Entries: 21 point defects in crystals that contain magnesium. Columns: change in volume per atom and distance to the site's neighbours, as calculated with PBE in VASP 6.6.1.

```
crystal     crystal structure                                                                defect  change in volume (%)  mean distance to neighbours (Å)
MgZnSi2O6                  R3                                                              7.14% Ga                  1.01                             1.99
MgZn4O5                   R3m                                                                25% Ga                  2.67                             2.00
MgZnO2                     Cm                                                              12.5% Fe                  0.24                             2.00
MgF2                     Imma                                            Cu-doped, cell of 24 atoms                 -1.23                             2.01
MgO                     Pm-3n                                            Li-doped, cell of 24 atoms                 -0.24                             2.04
MgZnSn2O6                  R3                                            Sb-doped, cell of 40 atoms                  0.99                             2.07
Mg2NbAlO6                  R3                                            Cu-doped, cell of 40 atoms                  0.06                             2.14
MgHf2IN3               P4/mmm                                            Zn-doped, cell of 28 atoms                 -0.08                             2.26
MgGeN2                   R-3m                                            In-doped, cell of 28 atoms                  4.13                             2.28
MgZn3S4                  Pmm2                        12.5% P, +3% biaxial strain in the (001) plane                  0.54                             2.43
MgAl2Cu                  Cmcm                                                                25% Ni                 -1.15                             2.56
MgCd2Se2S                Imm2   As-doped, −1.2% biaxial strain in the (001) plane, cell of 30 atoms                  0.99                             2.61
Mg2Ge            antifluorite                                            In-doped, cell of 24 atoms                  1.19                             2.83
MgTe                 wurtzite  Br-doped, −0.5% biaxial strain in the (0001) plane, cell of 36 atoms                  0.18                             2.84
LiMg2Pt                  R-3m                       12.5% Pd, +2% biaxial strain in the (111) plane                  0.04                             2.84
MgPd3                  I4/mmm                                                              4.17% Cd                  1.08                             2.85
Mg2Cd2SeS3               Cmmm     Br-doped, −1% biaxial strain in the (010) plane, cell of 32 atoms                  0.87                             2.88
Mg2Pb4SeS5               P3m1                                            Sb-doped, cell of 36 atoms                 -0.86                             2.88
MgAl2                    Cmcm                                            Cd-doped, cell of 36 atoms                  1.02                             3.02
Rb2Mg2BiSb               P4mm                                            Na-doped, cell of 24 atoms                  1.30                             3.11
Mg5Ge                     R32                                            In-doped, cell of 24 atoms                  0.88                             3.17
```

Knowing the distance to the site's neighbours of a crystal here says little about its change in volume per atom. For MgZn4O5 with 25% Ga and Cu-doped MgF2 the distance to the site's neighbours is close, 2.00 Å against 2.01 Å, while the change in volume per atom clearly differs, 2.67 % against -1.23 %. The 3 crystals that contain germanium have a mean change in volume per atom of 2.07 %. The others average 0.41 %.